The table below lists the minimum optical phonon frequency and bulk modulus of 8 crystals of space group I4/mmm, and every value in it was calculated with EAM in LAMMPS.

<table>
<tr><th>crystal</th><th>min. optical phonon at Γ (cm⁻¹)</th><th>bulk modulus (GPa)</th></tr>
<tr><td>TaW2Mo2</td><td>107</td><td>269</td></tr>
<tr><td>TaCo2W2</td><td>103</td><td>203</td></tr>
<tr><td>Co3Pd2</td><td>100</td><td>187</td></tr>
<tr><td>FeCo4Ni4</td><td>168</td><td>172</td></tr>
<tr><td>Ag3Au5</td><td>50</td><td>148</td></tr>
<tr><td>Cu2AgPt</td><td>109</td><td>142</td></tr>
<tr><td>Ag5Pd3</td><td>73</td><td>131</td></tr>
<tr><td>CoCu3</td><td>183</td><td>128</td></tr>
</table>

Reading down the column, we find that the bulk modulus is highest for TaW2Mo2, at 269 GPa, and lowest for CoCu3, at 128 GPa. If we compare the bulk modulus with the minimum optical phonon frequency, no clear pattern appears in these data. Among the crystals listed, 3 contain silver. Their bulk modulus averages 140 GPa, compared with 192 GPa for the others.